The table lists the defect formation energy, maximum shift of a host atom, outward shift of the neighbours and density of states near the Fermi level of 9 point defects in crystals that contain carbon, as calculated with PBEsol in GPAW 26.7.0.

\begin{tabular}{lrrrrrr}
\hline
crystal & crystal structure & defect & defect formation energy (eV) & max. shift of a host atom (Å) & mean outward shift of neighbours (Å) & DOS within 0.4 eV of the Fermi level (states/eV per atom) \\
\hline
Zr3TiC4 & Pm-3m & Zr vacancy, cell of 31 atoms & 9.382 & 0.087 & 0.069 & 0.26 \\
ScHf2C3 & P-3m1 & Sc vacancy, cell of 23 atoms & 8.740 & 0.086 & 0.086 & 0.40 \\
TaNbC2 & P-6m2 & Nb vacancy, cell of 35 atoms & 4.580 & 0.185 & 0.172 & 0.59 \\
WSiC2 & P3m1 & Si-on-C antisite (next to 3 Si and 1 W), cell of 32 atoms & 1.896 & 0.691 & 0.305 & 0.35 \\
Hf2InC & P6\_3/mmc & Hf-on-In antisite, cell of 32 atoms & 1.610 & 0.043 & 0.003 & 0.40 \\
ScTaC2 & P6\_3/mmc & Sc-on-Ta antisite, cell of 32 atoms & 1.209 & 0.317 & 0.051 & 0.22 \\
ZrTa2C3 & P-3m1 & C vacancy (next to 6 Ta), cell of 23 atoms & 0.758 & 0.053 & 0.052 & 0.30 \\
NbAlSiC & R3m & Si-on-Al antisite, cell of 28 atoms & 0.373 & 0.069 & -0.067 & 0.28 \\
TaVC & P3m1 & V-on-Ta antisite, cell of 27 atoms & 0.271 & 0.026 & -0.025 & 0.54 \\
\hline
\end{tabular}

Crystals with a larger outward shift of the neighbours mostly have a higher defect formation energy as well. Not all crystals follow this pattern. For the Si-on-C antisite in WSiC2, the outward shift of the neighbours is 0.305 Å and thus larger than the 0.069 Å of the Zr vacancy in Zr3TiC4, while the defect formation energy of the Si-on-C antisite in WSiC2 (1.896 eV) is lower than that of the Zr vacancy in Zr3TiC4 (9.382 eV). At the top of the range in outward shift of the neighbours stands the Si-on-C antisite in WSiC2 with 0.305 Å. At the bottom stands the Si-on-Al antisite in NbAlSiC with -0.067 Å.